For 7 crystals of space group P2/m that contain oxygen we calculated the longitudinal speed of sound and mean nearest-neighbour distance with MACE-MPA-0 in MACE, and the results are in the table below.

```
crystal,longitudinal speed of sound (km/s),mean nearest-neighbour distance (Å)
GaInAg2O4,4.9,2.08
Ca4SnPbO8,6.0,2.22
Hf3GeO8,6.2,2.01
ZrHf3O8,6.4,2.10
IrMo3O8,6.5,2.01
SiSn3O8,7.3,1.95
TiNbV2O8,7.5,1.98
```

On the whole, the longitudinal speed of sound and the mean nearest-neighbour distance move in opposite directions: a higher longitudinal speed of sound tends to come with a smaller mean nearest-neighbour distance. Ca4SnPbO8 and GaInAg2O4 do not follow this. The longitudinal speed of sound of Ca4SnPbO8 is higher (6.0 km/s versus 4.9 km/s), but its mean nearest-neighbour distance of 2.22 Å is larger than the 2.08 Å of GaInAg2O4. The mean nearest-neighbour distance ranges from 1.95 Å for SiSn3O8 up to 2.22 Å for Ca4SnPbO8.